Below are 11 sheets that contain tellurium, each with its interlayer binding energy and layer spacing as calculated with LDA in CP2K.

| crystal | form | binding energy of the two layers (J/m²) | layer spacing (Å) |
|---|---|---|---|
| InTe | turned 180°, Te over Te | 0.069 | 9.62 |
| Bi2Te3 | turned 180°, Te over Te | 0.104 | 11.31 |
| GeBi2Te4 | parallel, Te over Te | 0.111 | 14.91 |
| Sc2GeTe2Se2 | parallel, Se over Te | 0.112 | 14.22 |
| VTe2 | parallel, Te over Te | 0.121 | 7.46 |
| GaInTe2 | turned 180°, Te over In | 0.157 | 8.57 |
| MoTe2 | turned 180°, Te over a hollow | 0.184 | 7.13 |
| MoTeSe | turned 180°, Te over Mo | 0.263 | 6.66 |
| TiTe2 | turned 180°, Te over a deeper Te | 0.264 | 6.68 |
| TiTeSe | parallel, Se over Se | 0.275 | 6.27 |
| BiSbTeSe2 | parallel, Se over Te | 0.326 | 9.45 |

Crystals with a larger layer spacing mostly have a lower interlayer binding energy. BiSbTeSe2 and MoTe2 go against this. BiSbTeSe2 has the larger layer spacing, 9.45 Å to 7.13 Å, while its interlayer binding energy of 0.326 J/m² is higher than the 0.184 J/m² of MoTe2.

Averaged over the 4 crystals that contain selenium, the interlayer binding energy is 0.244 J/m². Over the remaining ones it is 0.144 J/m². Same layer spacing within a small margin, 9.62 Å for InTe and 9.45 Å for BiSbTeSe2, but a clear gap in interlayer binding energy: 0.069 J/m² and 0.326 J/m². The interlayer binding energy ranges from 0.069 J/m² for InTe up to 0.326 J/m² for BiSbTeSe2.